### Crystals of two elements: product of resistivity and mean free path, volume per atom and Drude plasma energy

This table collects calculated product of resistivity and mean free path, volume per atom and Drude plasma energy for 10 crystals of two elements, obtained with PBE as implemented in GPAW 26.7.0. The column of mean atomic mass derives from the chemical formula rather than from the calculations.

```
crystal     structure  resistivity × mean free path (×10⁻¹⁶ Ω m²)  volume per atom (Å³)  mean atomic mass (u)  Drude plasma energy (eV)
CdAu3      Cu3Au type                                       9.161                 18.66                 175.8                     8.314
BaHg        CsCl type                                      15.380                 37.67                 169.0                     4.718
NiIr           P4/mmm                                       4.818                 12.72                 125.5                     7.148
InTe        rock salt                                      12.122                 30.73                 121.2                     6.520
PdRu             R-3m                                       4.870                 14.44                 103.7                     7.266
LiPt          WC type                                       9.720                 14.06                 101.0                     6.769
NaGa4          I4/mmm                                      17.985                 20.93                  60.4                     5.441
Co2Si    antifluorite                                       5.138                 12.31                  48.7                     6.038
ZrBe5             R32                                      17.871                 11.72                  22.7                     3.638
MgB2           P6/mmm                                       9.061                  9.61                  15.3                     7.045
```

Across the table, Drude plasma energy and product of resistivity and mean free path tend to move in opposite directions: where the Drude plasma energy is higher, the product of resistivity and mean free path is mostly smaller. For CdAu3 and NiIr, the tendency is reversed. Although CdAu3 has the higher Drude plasma energy (8.314 eV against 7.148 eV), its product of resistivity and mean free path of 9.161 ×10⁻¹⁶ Ω m² is larger than that of NiIr, 4.818 ×10⁻¹⁶ Ω m². At 8.314 eV, the Drude plasma energy of CdAu3 is the highest in the table, while ZrBe5 has the lowest, 3.638 eV.